Mean nearest-neighbour distance and density of crystals that contain nitrogen

The table below lists mean nearest-neighbour distance and density for 19 crystals that contain nitrogen, calculated with WC in SIESTA. The mean atomic mass needs no calculation. It is fixed by the formula.

| crystal | structure | mean nearest-neighbour distance (Å) | density (g/cm³) | mean atomic mass (u) |
|---|---|---|---|---|
| HfTaN2 | P-6m2 | 2.213 | 14.683 | 96.86 |
| Hf2CN | Pnnm | 2.268 | 13.336 | 95.75 |
| Hf2TiN3 | C2/m | 2.174 | 11.370 | 74.48 |
| TiWCN | R3m | 2.124 | 10.687 | 64.43 |
| ZrHgN2 | R-3m | 2.301 | 10.029 | 79.96 |
| Hf3N2O3 | Cmc2_1 | 2.055 | 9.158 | 76.44 |
| HfTi3N4 | Pm-3m | 2.154 | 7.853 | 47.26 |
| Zr2TiMo2N5 | R-3m | 2.180 | 7.709 | 49.23 |
| TiMoN | Imma | 2.039 | 7.350 | 52.61 |
| Sc4In3N7 | R3m | 2.268 | 6.199 | 44.45 |
| AlGa5N6 | P3m1 | 1.940 | 5.588 | 38.30 |
| In2PN | R3m | 2.305 | 5.541 | 68.66 |
| Ge3N4 | P6_3/m | 1.851 | 5.134 | 39.13 |
| Ca4InAuN2 | Amm2 | 2.472 | 5.117 | 62.51 |
| ScGaN2 | P-4m2 | 2.016 | 4.571 | 35.67 |
| Ti3N2O3 | Cmc2_1 | 1.924 | 3.990 | 27.45 |
| GaAl3N4 | P3m1 | 1.908 | 3.972 | 25.84 |
| Al2GaP2N | P3m1 | 2.165 | 3.224 | 33.27 |
| KNO2 | Cm | 1.662 | 1.893 | 21.28 |

Ca4InAuN2 has the largest mean nearest-neighbour distance, 2.472 Å, and KNO2 the smallest, 1.662 Å. In most pairs of crystals, the one with the higher mean atomic mass also has the larger mean nearest-neighbour distance.

The tendency does not hold for Hf3N2O3 and Sc4In3N7. With mean atomic mass values of 76.44 u and 44.45 u, the mean nearest-neighbour distance of Hf3N2O3 is smaller: 2.055 Å against 2.268 Å. HfTaN2 and Ca4InAuN2 also break the tendency. HfTaN2 has the higher mean atomic mass of the two, 96.86 u against 62.51 u, but its mean nearest-neighbour distance of 2.213 Å is smaller than the 2.472 Å of Ca4InAuN2.